Table of surface energy and mean nearest-neighbour distance for films that contain magnesium

For each of 17 films that contain magnesium, the table records the surface energy and mean nearest-neighbour distance as calculated with HSE06 in the unnamed plane-wave code.

```
crystal,crystal structure,film,surface energy (J/m²),mean nearest-neighbour distance (Å)
MgAg2GeTe4(100),I-42m,6.3 Å,0.2,2.6445
Mg2CdHgTe4(11-20),P3m1,9.2 Å,0.2,2.7578
MgZnTe2(110),I-42d,6.7 Å,0.3,2.6411
Mg2Zn2HgSe5(100),I-4m2,6.2 Å,0.4,2.4874
Mg2ZnCd2S5(100),Imm2,4.0 Å,0.4,2.3541
MgTe(11-20),NiAs type,10.5 Å,0.5,2.8549
Mg2CdSeS2(100),Cmc2_1,18.5 Å,0.5,2.4572
BaMg2As2(11-20),P-3m1,8.9 Å,0.7,2.7498
Mg6Se5S(010),C2/m,11.5 Å,0.7,2.5858
Ba2MgAs2(100),Cmc2_1,9.1 Å,0.8,2.8497
Mg2AlAgS4(100),I-42m,8.5 Å,0.9,2.2945
MgNiO3(0001),R-3,18.0 Å,0.9,1.8651
Mg4VO5(001),I4/m,6.4 Å,1.0,2.0856
Mg2ZnCdSe4(100),I-42m,11.8 Å,1.1,2.4460
Mg2SbN3(100),Cmc2_1,15.4 Å,1.3,1.9895
MgSiO3(110),Cmcm,10.3 Å,1.5,1.7955
Mg3N2(11-20),R-3c,8.1 Å,1.6,2.0337
```

The mean nearest-neighbour distance and the surface energy broadly move in opposite directions: where the former is larger, the latter is usually lower. Compared with Mg2Zn2HgSe5(100), Ba2MgAs2(100) has the larger mean nearest-neighbour distance (2.8497 Å against 2.4874 Å) and yet the higher surface energy (0.8 J/m² against 0.4 J/m²).